The table below collects the distance to the site's neighbours and change in volume per atom of 10 point defects in crystals that contain molybdenum, all of them calculated with PBE+D3(BJ) in VASP.

| crystal | crystal structure | defect | mean distance to neighbours (Å) | change in volume (%) |
|---|---|---|---|---|
| TaReMo2S8 | Imm2 | 6.25% Sb | 2.77 | 2.1 |
| WMoTeSe3 | P3m1 | S-doped, cell of 24 atoms | 2.42 | -0.7 |
| Mo2SeS3 | Pmn2_1 | 25% Fe | 2.29 | -1.9 |
| WMoTe2Se2 | P-6m2 | 25% Bi, +1.2% biaxial strain in the (0001) plane | 2.95 | 1.6 |
| Mo4Se7S | P3m1 | 25% Sb | 2.69 | 6.5 |
| MoS2 | P6_3/mmc | Cl-doped, cell of 24 atoms | 2.51 | 0.1 |
| Mo4Te3SeS4 | P3m1 | 25% V | 2.38 | -1.0 |
| WMo3Se4S4 | P3m1 | 6.25% As | 2.51 | -0.2 |
| ZrMoS4 | P-6m2 | 25% Nb | 2.48 | 0.9 |
| NbW2MoS8 | P-6m2 | 12.5% Sb | 2.99 | 3.0 |

A tendency can be seen between the two properties, in that a larger change in volume per atom usually comes with a larger distance to the site's neighbours. A departure from this tendency is seen for Mo4Se7S with 25% Sb and WMoTe2Se2 with 25% Bi. Of the two, Mo4Se7S with 25% Sb has the larger change in volume per atom, 6.5 % compared with 1.6 %, whereas its distance to the site's neighbours, 2.69 Å, is smaller than the 2.95 Å of WMoTe2Se2 with 25% Bi.